# Density and product of resistivity and mean free path of crystals of the CsCl type

We calculated the density and product of resistivity and mean free path of 8 crystals of the CsCl type with r2SCAN, using the unnamed plane-wave code. The results are given in the table.

| crystal | density (g/cm³) | resistivity × mean free path (×10⁻¹⁶ Ω m²) |
|---|---|---|
| ZnCu | 8.61 | 7.10 |
| AlCu | 5.82 | 10.05 |
| MgPd | 6.90 | 8.06 |
| BePd | 8.61 | 7.81 |
| TaSi | 11.27 | 6.75 |
| TiZn | 6.18 | 45.81 |
| LuAg | 10.61 | 11.45 |
| CaPd | 5.65 | 17.11 |

The density is highest for TaSi and lowest for CaPd. Crystals with a higher density mostly have a smaller product of resistivity and mean free path. LuAg and MgPd go against this tendency. The density of LuAg is higher (10.61 g/cm³ against 6.90 g/cm³), yet its product of resistivity and mean free path is larger (11.45 ×10⁻¹⁶ Ω m² against 8.06 ×10⁻¹⁶ Ω m²). Replacing one element by the next in its group lowers the density each time: BePd 8.61 g/cm³, MgPd 6.90 g/cm³, CaPd 5.65 g/cm³.